Calculated ionisation energy and band gap for a set of films with (110) faces

Tabulated are calculated ionisation energy and band gap (SCAN, VASP) for 8 films with (110) faces. The calculations use structures previously relaxed with PBEsol.

| crystal | crystal structure | film | ionisation energy (eV) | band gap (eV) |
|---|---|---|---|---|
| Mg2Si(110) | antifluorite | 11.2 Å | 4.090 | 0.5 |
| Sc4AlN5(110) | C2/m | 8.8 Å | 3.325 | 1.0 |
| Al3Sb2P(110) | Cmc2_1 | 12.5 Å | 5.362 | 1.5 |
| ScAlN2(110) | P4/mmm | 8.6 Å | 3.762 | 1.8 |
| NaBS2(110) | P2_1/c | 8.5 Å | 5.319 | 2.4 |
| HfTiO4(110) | I4_1md | 7.1 Å | 7.984 | 2.9 |
| ZnS(110) | – | 10 Å, S at the surface | 6.304 | 3.0 |
| CsBr(110) | CsCl type | 15.0 Å | 5.466 | 4.7 |

Ionisation energy and band gap tend to increase together across the table. One departure: HfTiO4(110) exceeds CsBr(110) in ionisation energy (7.984 eV against 5.466 eV), while its band gap of 2.9 eV is smaller than the 4.7 eV of CsBr(110). Al3Sb2P(110) and CsBr(110) match closely in ionisation energy, at 5.362 eV and 5.466 eV, yet their band gaps are 1.5 eV and 4.7 eV. Among these crystals, CsBr(110) shows the largest band gap and Mg2Si(110) the smallest, with 4.7 eV and 0.5 eV. A mean band gap of 1.4 eV holds for the 3 crystals that contain aluminium, compared with 2.7 eV for the others.